## Computed effective hole mass and band gap for a set of crystals that contain selenium

The table below summarises the effective hole mass and band gap of 13 crystals that contain selenium. All values were obtained from r2SCAN calculations performed in GPAW.

| crystal | structure | hole mass (mₑ) | band gap (eV) |
|---|---|---|---|
| Ge4Sn4Te7Se | Cm | 0.146 | 0.4 |
| SnPb2Te2Se | Cm | 0.133 | 0.6 |
| MgPb2Se3 | P-3m1 | 0.206 | 0.7 |
| Zn4CdTe4Se | R3m | 0.307 | 0.8 |
| Na3VSe4 | I-43m | 0.601 | 0.9 |
| Na2TaNbSe6 | R3 | 0.752 | 0.9 |
| Mg2Hg2SeS3 | P3m1 | 0.337 | 1.0 |
| Au3AsSe3 | R3c | 1.066 | 1.3 |
| Al2Se3 | R3 | 1.256 | 1.6 |
| Li3NbTe3Se | R3m | 1.134 | 1.8 |
| BiSeI | Pnma | 0.976 | 1.9 |
| TaCu3SeS3 | R3m | 0.754 | 2.0 |
| Zn5SeS4 | Imm2 | 0.423 | 2.4 |

On the whole, the data show a positive tendency, with a larger band gap mostly found alongside a larger effective hole mass. Au3AsSe3 and Zn5SeS4 run counter to this tendency. The effective hole mass of Au3AsSe3 (1.066 mₑ) exceeds that of Zn5SeS4 (0.423 mₑ), whereas the band gap of Au3AsSe3 (1.3 eV) is smaller than that of Zn5SeS4 (2.4 eV).